**Calculated change in volume per atom and maximum gap near the Fermi level for point defects in crystals that contain oxygen**

Each of the 12 point defects in crystals that contain oxygen in the table was calculated with PBEsol in the unnamed plane-wave code, and the columns give the change in volume per atom and maximum gap near the Fermi level that came out.

```
crystal,crystal structure,defect,change in volume (%),max. gap near the Fermi level (eV)
CaAl2O4,P2_1/m,"Na-doped, cell of 28 atoms",0.240,5.238
ZrO2,Pca2_1,"Ca-doped, cell of 24 atoms",3.105,3.643
CsPH2O4,P2_1,25% Sn,8.430,3.614
LuAsO4,I4_1/amd,"Mo-doped, cell of 48 atoms",1.031,3.610
Ba5Ta4O15,P-3m1,"Cs-doped, cell of 24 atoms",0.827,3.033
Ta2O5,Cmmm,25% Sn,2.446,2.411
PbTiO3,P2_1/m,"Bi-doped, cell of 30 atoms",-0.076,2.375
LaCuO2,R-3m,"S-doped, cell of 32 atoms",3.007,2.225
HfSnO4,P-42_1m,"Ge-doped, cell of 24 atoms",-3.118,2.062
ZnAl2O4,spinel,25% Se,3.874,1.722
SrTiO3,I4/mcm,"Ag-doped, cell of 40 atoms",1.075,0.756
ZnO,zinc blende,12.5% Pb,8.014,0.701
```

In the change in volume per atom column the two ends are CsPH2O4 with 25% Sn and Ge-doped HfSnO4: CsPH2O4 with 25% Sn has the largest change in volume per atom with 8.430 %, and Ge-doped HfSnO4 the smallest change in volume per atom with -3.118 %. We looked for a trend between the maximum gap near the Fermi level and the change in volume per atom here and found none worth stating. The maximum gap near the Fermi level of Ca-doped ZrO2 (3.643 eV) is very close to that of CsPH2O4 with 25% Sn (3.614 eV), while the change in volume per atom is clearly different: 3.105 % for Ca-doped ZrO2 and 8.430 % for CsPH2O4 with 25% Sn.